**Crystals of three elements: volumes per atom**

The following 16 crystals of three elements were calculated with PET-MAD-S 1.6 in UPET, and the table gives their volumes per atom. The mean atomic mass requires no calculation beyond the formula of each crystal.

<table>
<tr><th>crystal</th><th>volume per atom (Å³)</th><th>mean atomic mass (u)</th></tr>
<tr><td>Cd2TeS (P6_3mc)</td><td>30.019</td><td>96</td></tr>
<tr><td>KBrO3 (P2_1/m)</td><td>18.390</td><td>33</td></tr>
<tr><td>OsTcO6 (P4/mmm)</td><td>12.970</td><td>48</td></tr>
<tr><td>HfMoO5 (C2/m)</td><td>14.291</td><td>51</td></tr>
<tr><td>YNbO4 (C2/c)</td><td>12.321</td><td>41</td></tr>
<tr><td>Zr3HfS8 (I-42m)</td><td>21.073</td><td>59</td></tr>
<tr><td>GeSeS (I2_12_12_1)</td><td>26.166</td><td>61</td></tr>
<tr><td>CaSO4 (F-43m)</td><td>25.353</td><td>23</td></tr>
<tr><td>Nb2VN3 (P-6m2)</td><td>10.148</td><td>46</td></tr>
<tr><td>Hg3SeS2 (Cm)</td><td>27.316</td><td>124</td></tr>
<tr><td>Li5TaO5 (C2/m)</td><td>9.680</td><td>27</td></tr>
<tr><td>Al3InSe4 (Pm-3m)</td><td>21.285</td><td>64</td></tr>
<tr><td>BeGeAs2 (I-42d)</td><td>19.908</td><td>58</td></tr>
<tr><td>ZrTaC2 (P-6)</td><td>13.463</td><td>74</td></tr>
<tr><td>Y2Mg3Ag5 (Amm2)</td><td>22.088</td><td>79</td></tr>
<tr><td>MgZn2Te3 (P-4m2)</td><td>30.142</td><td>90</td></tr>
</table>

In this table the volume per atom is largest for MgZn2Te3 and smallest for Li5TaO5, with values of 30.142 Å³ and 9.680 Å³. In general, the volume per atom is larger where the mean atomic mass is higher. The relation is a tendency, not a rule.

ZrTaC2 and CaSO4 do not follow this tendency. ZrTaC2 has the higher mean atomic mass (74 u against 23 u), but its volume per atom (13.463 Å³) is smaller than that of CaSO4 (25.353 Å³). Averaged over the 5 crystals that contain sulfur, the volume per atom is 25.985 Å³, against 16.790 Å³ for the remaining crystals.